**Crystals that contain silicon: effective hole mass, band gap and effective electron mass**

The following table holds calculated values. It gives the effective hole mass, band gap and effective electron mass for 14 crystals that contain silicon. The calculations used PBEsol in GPAW with local orbitals. All structures had already been relaxed with r2SCAN. This is a different method from the one used for the values. Mean atomic mass comes directly from the formula. The calculations do not produce it.

```
crystal	structure	hole mass (mₑ)	mean atomic mass (u)	band gap (eV)	electron mass (mₑ)
Ti2SiSnO8	Imm2	1.7	30.88	1.43	1.35
Si3SnSe7S	P1	1.2	65.65	1.85	1.16
Si2SnCO8	C2	3.1	26.24	2.96	0.64
Si2GeSnO8	C2	3.1	31.29	3.42	0.63
Hf2SiSnO8	Imm2	1.8	52.65	2.36	0.37
Be2SiGeP4	I-4	0.3	30.33	0.84	0.33
Be2SiGeAsP3	P1	0.3	35.82	0.73	0.32
CaAgAuSiS4	C2	0.4	62.66	0.74	0.31
Be2SiGeAs2P2	P1	0.3	41.32	0.67	0.31
Be2SiGeAs3P	P1	0.2	46.81	0.63	0.30
Be2SiGeAs4	I-4	0.2	52.30	0.60	0.30
Be2SiSnAs4	I-4	0.2	58.06	0.65	0.29
SiGe3O8	C2/m	1.2	31.16	2.13	0.29
Be2SiSnSbAs3	P1	0.2	63.92	0.31	0.27
```

Ti2SiSnO8 has the largest effective electron mass in the table, at 1.35 mₑ. Be2SiSnSbAs3 has the smallest, at 0.27 mₑ. The table shows a tendency. The effective electron mass mostly grows with the effective hole mass.

SiGe3O8 and Be2SiGeP4 go against this tendency. The effective hole mass of SiGe3O8 is larger, at 1.2 mₑ against 0.3 mₑ. Yet its effective electron mass is smaller, at 0.29 mₑ against 0.33 mₑ. The comparison of Si2GeSnO8 with Ti2SiSnO8 also runs against the tendency. The effective hole mass is 3.1 mₑ for Si2GeSnO8 and 1.7 mₑ for Ti2SiSnO8, so it is larger for Si2GeSnO8. The effective electron mass is 0.63 mₑ for Si2GeSnO8 and 1.35 mₑ for Ti2SiSnO8, so it is smaller for Si2GeSnO8. The mean effective electron mass is 0.30 mₑ for the 7 crystals that contain beryllium. It is 0.68 mₑ for all other crystals.